Calculated values of maximum shift of a host atom, outward shift of the neighbours and maximum gap near the Fermi level are given for 10 point defects in crystals that contain nitrogen. The calculations used PBEsol in VASP.

```
crystal     crystal structure                                                                                    defect  max. shift of a host atom (Å)  mean outward shift of neighbours (Å)  max. gap near the Fermi level (eV)
ScGaIn2N4                P3m1                                                       Ga-on-Sc antisite, cell of 32 atoms                          0.093                                 -0.09                                0.54
Sc2AlGa2N5               R-3m                                                       Ga-on-Al antisite, cell of 40 atoms                          0.037                                  0.04                                1.16
Y2AlInN4                  R3m                                                       Al-on-In antisite, cell of 32 atoms                          0.468                                 -0.11                                0.90
Sc5In2N7                 C2/m                                          In-on-N antisite (site 2 of 4), cell of 28 atoms                          0.303                                  0.27                                0.94
GaAl3N4                 P-42m  Ga-on-Al antisite (site 1 of 2), −3% biaxial strain in the (001) plane, cell of 32 atoms                          0.048                                  0.05                                3.05
Hf3N4                   I-43d                                                               N vacancy, cell of 27 atoms                          0.109                                  0.00                                0.60
AlIn5N6                  P3m1                                                 N vacancy (site 5 of 6), cell of 35 atoms                          0.096                                 -0.09                                0.45
GaInN2                    R3m                                                       Ga-on-In antisite, cell of 28 atoms                          0.172                                 -0.16                                0.28
GaAlN2                   P3m1      N vacancy (next to 4 Al), +1.6% biaxial strain in the (0001) plane, cell of 31 atoms                          0.093                                 -0.02                                2.19
AlIn2N3                    Cm                                                 N vacancy (site 6 of 6), cell of 35 atoms                          0.329                                  0.07                                1.22
```

On the whole, the outward shift of the neighbours rises with the maximum gap near the Fermi level. For the N vacancy in GaAlN2 and the In-on-N antisite in Sc5In2N7 the order is different: the N vacancy in GaAlN2 has the larger maximum gap near the Fermi level (2.19 eV versus 0.94 eV), while its outward shift of the neighbours (-0.02 Å) is smaller than that of the In-on-N antisite in Sc5In2N7 (0.27 Å).